## Table of density and mean nearest-neighbour distance for crystals of space group Pm

The density and mean nearest-neighbour distance in this table were calculated for 16 crystals of space group Pm with PBE. The calculations were run in SIESTA. The mean atomic mass is included for comparison. It follows from the formula and was not calculated. These results do not establish that every crystal listed can be made. Some of them are known only from calculations.

```
crystal      density (g/cm³)  mean nearest-neighbour distance (Å)  mean atomic mass (u)
Zr3HfSi4                6.63                                2.609                 70.56
MgCdGe2O4               4.80                                1.983                 43.25
AlInSbP                 4.28                                2.540                 73.63
Co2Pd2Si3Ge             7.30                                2.360                 60.95
PdPt3Ge4               11.98                                2.528                122.77
MgMn2CdO4               4.56                                2.053                 38.82
PdIr2RuGe4             11.41                                2.512                110.31
Ni3PdGe4                8.12                                2.410                 71.63
ZrNiPt2Si4              8.60                                2.451                 81.55
Zn3HgTeSe2S             5.64                                2.515                 89.29
MgCdCo2O4               5.01                                2.005                 39.82
TaNbV2O10               4.77                                1.787                 38.27
Zr2TiNbSi4              5.45                                2.557                 54.45
Zn4SeS3                 4.36                                2.360                 54.58
CrMo3CN3                8.35                                2.125                 49.23
Ti2PdPtGe4              8.31                                2.617                 85.97
```

- Among these crystals, Ti2PdPtGe4 has the largest mean nearest-neighbour distance, at 2.617 Å, and TaNbV2O10 the smallest, at 1.787 Å.
- Taken as a whole, the table shows a tendency for the mean atomic mass to be higher in crystals whose mean nearest-neighbour distance is larger.
- For Zr3HfSi4 (mean nearest-neighbour distance 2.609 Å, mean atomic mass 70.56 u) and PdIr2RuGe4 (mean nearest-neighbour distance 2.512 Å, mean atomic mass 110.31 u), the tendency fails: the larger mean nearest-neighbour distance belongs to Zr3HfSi4, yet its mean atomic mass is lower.